**Results for films that contain molybdenum: surface energy, mean nearest-neighbour distance and work function**

The table lists the surface energy, mean nearest-neighbour distance and work function of 9 films that contain molybdenum. All values come from calculations with LDA in CP2K.

```json
[
  {"crystal": "MoP(11-20)", "crystal structure": "WC type", "film": "8.0 Å", "surface energy (J/m²)": 2.984, "mean nearest-neighbour distance (Å)": 2.390, "work function (eV)": 4.9},
  {"crystal": "MoB(110)", "crystal structure": "I4_1/amd", "film": "4.4 Å", "surface energy (J/m²)": 3.291, "mean nearest-neighbour distance (Å)": 2.001, "work function (eV)": 5.3},
  {"crystal": "Ti2AlMo(110)", "crystal structure": "Heusler", "film": "4.4 Å", "surface energy (J/m²)": 2.459, "mean nearest-neighbour distance (Å)": 2.552, "work function (eV)": 4.5},
  {"crystal": "MoSi2(110)", "crystal structure": "I4/mmm", "film": "11.4 Å", "surface energy (J/m²)": 2.590, "mean nearest-neighbour distance (Å)": 2.526, "work function (eV)": 4.7},
  {"crystal": "TiMo(010)", "crystal structure": "Cmmm", "film": "6.9 Å", "surface energy (J/m²)": 2.610, "mean nearest-neighbour distance (Å)": 2.606, "work function (eV)": 5.1},
  {"crystal": "Mo2C(010)", "crystal structure": "Pbcn", "film": "12.1 Å", "surface energy (J/m²)": 3.590, "mean nearest-neighbour distance (Å)": 2.063, "work function (eV)": 4.6},
  {"crystal": "Co2MoB4(100)", "crystal structure": "Immm", "film": "6.0 Å", "surface energy (J/m²)": 3.603, "mean nearest-neighbour distance (Å)": 1.889, "work function (eV)": 5.5},
  {"crystal": "ZrAlMoN3(110)", "crystal structure": "I4mm", "film": "8.6 Å", "surface energy (J/m²)": 1.404, "mean nearest-neighbour distance (Å)": 2.018, "work function (eV)": 3.4},
  {"crystal": "VMoN2(10-10)", "crystal structure": "P-3m1", "film": "9.6 Å", "surface energy (J/m²)": 2.687, "mean nearest-neighbour distance (Å)": 2.011, "work function (eV)": 4.9}
]
```

The work function ranges from 3.4 eV for ZrAlMoN3(110) to 5.5 eV for Co2MoB4(100). Crystals with a higher surface energy tend to have a larger work function as well, though not in every case. Against the trend, the work function of Mo2C(010) is smaller than that of TiMo(010), 4.6 eV against 5.1 eV, although its surface energy is higher, 3.590 J/m² against 2.610 J/m².